Bulk modulus, elastic constant C13 and density for a set of crystals that contain antimony

The entries in the table are the bulk modulus, elastic constant C13 and density of 9 crystals that contain antimony, computed with PET-OMat-S in UPET.

| crystal | bulk modulus (GPa) | C13 (GPa) | density (g/cm³) |
|---|---|---|---|
| HfFe2MoSb2 (R3m) | 139.7 | 99.3 | 9.78 |
| Mn3Au2PtSb3 (P3m1) | 87.6 | 69.6 | 9.51 |
| Cu2AgSb (P-6m2) | 86.4 | 66.9 | 8.13 |
| V6BiSb (P-6m2) | 117.1 | 64.5 | 8.23 |
| Li2TaSbO6 (P4/m) | 151.2 | 50.8 | 5.94 |
| AlGa2SbP2 (I-4m2) | 64.2 | 47.0 | 4.10 |
| MgAgSb (P4/nmm) | 57.0 | 44.4 | 6.16 |
| CdSnSb2 (I-42d) | 37.9 | 33.7 | 5.43 |
| CdGeSbN (P3m1) | 54.1 | 26.4 | 5.81 |

Of the crystals listed, HfFe2MoSb2 has the highest elastic constant C13, 99.3 GPa, and CdGeSbN the lowest, 26.4 GPa. As a rule, though not always, a crystal with a higher elastic constant C13 also has a higher density. The trend does not hold for AlGa2SbP2 and CdGeSbN. With 47.0 GPa, AlGa2SbP2 has the higher elastic constant C13 (against 26.4 GPa for CdGeSbN), but its density is lower: 4.10 g/cm³ against 5.81 g/cm³.